Crystals of space group I4/mmm that contain boron, computed volume per atom, c-axis product of resistivity and mean free path and c-axis Drude plasma energy

For 8 crystals of space group I4/mmm that contain boron, volume per atom, c-axis product of resistivity and mean free path and c-axis Drude plasma energy were calculated with PBEsol, using the unnamed code. The results are tabulated below.

```
crystal   volume per atom (Å³)  c-axis product of resistivity and mean free path (×10⁻¹⁶ Ω m²)  c-axis Drude plasma energy (eV)
Pd2BC2                  10.169                                                           16.30                              3.7
LuNi2B2C                10.250                                                           10.03                              4.5
YNi2B2C                 10.554                                                           12.24                              4.2
LaRh2B2C                12.687                                                           18.59                              3.7
LaPt2B2C                13.225                                                           10.72                              5.2
YAg2B2C                 13.352                                                           16.79                              4.7
YB2                     14.987                                                            6.39                              6.9
LaAu2B2                 15.526                                                           12.71                              5.0
```

- In most pairs of crystals, the one with the larger volume per atom also has the higher c-axis Drude plasma energy.
- Compare LaRh2B2C and LuNi2B2C: volume per atom is 12.687 Å³ and 10.250 Å³, c-axis Drude plasma energy is 3.7 eV and 4.5 eV. So LaRh2B2C has the larger volume per atom but the lower c-axis Drude plasma energy.
- At the top of the volume per atom range is LaAu2B2 with 15.526 Å³. At the bottom is Pd2BC2 with 10.169 Å³.

Calculations of this kind leave open whether each crystal can be made. Some of them exist only on paper.